**Table of density of states near the Fermi level and work function, films that contain tantalum**

Calculated density of states near the Fermi level and work function for 7 films that contain tantalum follow. Method: LDA, program: SIESTA 5.4.2. Structures were relaxed beforehand with PBEsol.

```
crystal          crystal structure                     film  DOS within 0.2 eV of the Fermi level (states/eV per atom)  work function (eV)
TaNbC2(110)                 P4/mmm                    8.9 Å                                                      0.417               3.680
Ta2C(10-10)              CdI2 type                    5.4 Å                                                      0.879               3.455
TaP(11-20)                 WC type                   11.5 Å                                                      0.428               4.259
TiTaC2(10-10)                 R-3m                    5.4 Å                                                      0.631               4.140
ZrTaNbP3(10-10)                  –  10 Å, Zr at the surface                                                      0.701               3.420
TaSi2(0001)                 P6_422                   10.9 Å                                                      0.716               4.283
TaVC2(110)                  P4/mmm                    4.3 Å                                                      0.476               3.806
```

The highest density of states near the Fermi level in the table belongs to Ta2C(10-10) (0.879 states/eV per atom), the lowest to TaNbC2(110) (0.417 states/eV per atom). The table gives no clear connection between density of states near the Fermi level and work function.